Ionisation energy and band gap, films with (100) faces

Calculated ionisation energy and band gap for 14 films with (100) faces. Method r2SCAN, program VASP. Before the runs, all structures had been relaxed with PBE.

| crystal | crystal structure | film | ionisation energy (eV) | band gap (eV) |
|---|---|---|---|---|
| SrHfO3(100) | I4/mcm | 5.8 Å | 5.5 | 4.1 |
| ZrO2(100) | – | 7 Å, O at the surface | 7.8 | 4.0 |
| HfO2(100) | P4_2/nmc | 9.0 Å | 5.3 | 3.6 |
| YNbO4(100) | P2_1 | 5.2 Å | 7.1 | 3.2 |
| Mg5Te2S3(100) | I-4m2 | 8.6 Å | 5.7 | 2.7 |
| Cd3Se2S(100) | Imm2 | 4.3 Å | 6.1 | 2.3 |
| Al2InP3(100) | Cmc2_1 | 17.9 Å | 5.9 | 2.0 |
| Cd3TeSeS(100) | Imm2 | 4.4 Å | 5.6 | 2.0 |
| Mg5CdO6(100) | C2/m | 9.2 Å | 4.6 | 1.5 |
| Pb3TeSe2(100) | Immm | 12.8 Å | 4.7 | 1.3 |
| RbCuTe(100) | P4/nmm | 11.8 Å | 2.9 | 1.0 |
| YSc5N6(100) | C2/m | 6.9 Å | 3.9 | 0.6 |
| Pd2TeSe3(100) | P2_1 | 18.2 Å | 4.9 | 0.6 |
| Si3GeC2(100) | Imm2 | 6.5 Å | 5.3 | 0.5 |

Crystals with a larger band gap mostly have a higher ionisation energy as well. HfO2(100) vs Al2InP3(100): the band gap of HfO2(100) is larger (3.6 eV vs 2.0 eV), its ionisation energy lower (5.3 eV vs 5.9 eV). Contrary to the trend. The 5 crystals that contain oxygen average 3.3 eV in band gap. The others average 1.4 eV.